Here are 8 crystals that contain zirconium, and for each one we've got the band gap and effective electron mass, computed with PBEsol using SIESTA. For the structures, we started from ones relaxed with r2SCAN.

```
crystal	band gap (eV)	electron mass (mₑ)
ZrHfO4 (P2_12_12)	4.3	1.4
ZrHfO4 (Pc)	3.8	1.9
ZrHf2GeO8 (P2)	3.7	1.1
ZrHf2O6 (P-3m1)	3.4	1.0
BaSrZr2O6 (P4/mmm)	3.1	0.5
ZrSi3Ge2N8 (Cc)	2.8	0.9
Zr2SiSnO8 (Pmmm)	1.4	0.5
Zr3HfS8 (P-4m2)	0.7	0.2
```

The range of band gap runs from 0.7 eV for Zr3HfS8 up to 4.3 eV for ZrHfO4 (P2_12_12). There's a general trend here: the larger the effective electron mass, the larger the band gap, more or less. ZrHfO4 (Pc) and ZrHfO4 (P2_12_12) don't follow the trend. The effective electron mass of ZrHfO4 (Pc) is 1.9 mₑ, that of ZrHfO4 (P2_12_12) 1.4 mₑ, yet ZrHfO4 (Pc) has the smaller band gap: 3.8 eV against 4.3 eV.